Overview of the calculated substitution energy, density of states near the Fermi level and distance to the site's neighbours of chromium-doped crystals

Listed below are the substitution energy, density of states near the Fermi level and distance to the site's neighbours of 12 chromium-doped crystals, as calculated with r2SCAN+rVV10 using the unnamed code.

| crystal | crystal structure | defect | substitution energy (eV) | DOS within 0.4 eV of the Fermi level (states/eV per atom) | mean distance to neighbours (Å) |
|---|---|---|---|---|---|
| Ge2Sb2Te5 | P-3m1 | Cr-doped, cell of 36 atoms | -0.64 | 0.2 | 2.8576 |
| Nb4WMo3 | P4/mmm | Cr-doped, cell of 32 atoms | 0.79 | 0.7 | 2.7506 |
| Ta | bcc | Cr-doped, cell of 32 atoms | 0.59 | 1.2 | 2.7500 |
| TiNb2Mo3 | P4/mmm | Cr-doped, cell of 24 atoms | 0.83 | 1.0 | 2.7014 |
| RuMo | WC type | Cr-doped, cell of 36 atoms | 0.45 | 0.9 | 2.6865 |
| MoSi2 | I4/mmm | Cr-doped, cell of 27 atoms | 0.87 | 0.1 | 2.5600 |
| Ti2MoSi2 | P4/mbm | Cr-doped, cell of 30 atoms | 0.91 | 0.5 | 2.5033 |
| Ni | fcc | Cr-doped, cell of 27 atoms | 0.31 | 1.2 | 2.4608 |
| MoN | WC type | Cr-doped, cell of 36 atoms | -0.55 | 0.5 | 2.1929 |
| TiN | rock salt | Cr-doped, cell of 32 atoms | 2.54 | 0.4 | 2.0856 |
| W2C | P-31m | Cr-doped, cell of 27 atoms | 0.22 | 0.6 | 2.0092 |
| V2H | C2/m | Cr-doped, cell of 36 atoms | 0.44 | 0.6 | 1.7451 |

Cr-doped Nb4WMo3 and Cr-doped Ta have nearly the same distance to the site's neighbours (2.7506 Å and 2.7500 Å), but their densities of states near the Fermi level differ clearly (0.7 states/eV per atom and 1.2 states/eV per atom). No clear relation between the distance to the site's neighbours and the density of states near the Fermi level is apparent in this table. All defects were treated as neutral. Their energies are given for exchange of atoms with the pure elements.